The minimum optical phonon frequency and density of crystals that contain oxygen

The table below lists the minimum optical phonon frequency and density of 12 crystals that contain oxygen, all of which were calculated with MACE-MPA-0 in MACE.

```
crystal	structure	min. optical phonon at Γ (cm⁻¹)	density (g/cm³)
ZnAlAuO4	R3m	-225	7.10
LaTiFePbO6	F-43m	-189	7.26
K2NbAuO4	P-6m2	-159	5.06
ScBi3O6	P-3m1	-133	7.64
CaCoSO	Cmcm	-108	3.76
La2MgSnO6	P4/mmm	-103	6.59
TiNbV2O8	Pm	-85	4.59
Zr2HfSnO8	Amm2	-56	7.21
CaCoO2	P4/mmm	-55	4.42
Ca2GaSbO6	P4/mmm	-40	4.94
HfGeO4	P321	-34	3.85
SiGeN2O	Cc	156	3.63
```

At 156 cm⁻¹, the minimum optical phonon frequency of SiGeN2O is the highest in the table, whereas ZnAlAuO4 has the lowest minimum optical phonon frequency, with -225 cm⁻¹. There is a tendency in the table for a higher minimum optical phonon frequency to go together with a lower density, even if not every crystal fits it. Ca2GaSbO6 does not follow this trend, however: its minimum optical phonon frequency is higher than that of CaCoSO (-40 cm⁻¹ against -108 cm⁻¹), yet its density, 4.94 g/cm³, is higher than the 3.76 g/cm³ of CaCoSO. The same kind of deviation also appears for ScBi3O6 and ZnAlAuO4. Although ScBi3O6 has the higher minimum optical phonon frequency, with -133 cm⁻¹ compared to -225 cm⁻¹ for ZnAlAuO4, its density is higher, at 7.64 g/cm³ against 7.10 g/cm³. Zr2HfSnO8 and CaCoO2 have nearly the same minimum optical phonon frequency (-56 cm⁻¹ and -55 cm⁻¹), but their density differs clearly, being 7.21 g/cm³ for Zr2HfSnO8 and 4.42 g/cm³ for CaCoO2.

Following the usual convention, imaginary phonon frequencies are listed in the table as negative values, and any such value shows that the structure is unstable in this form.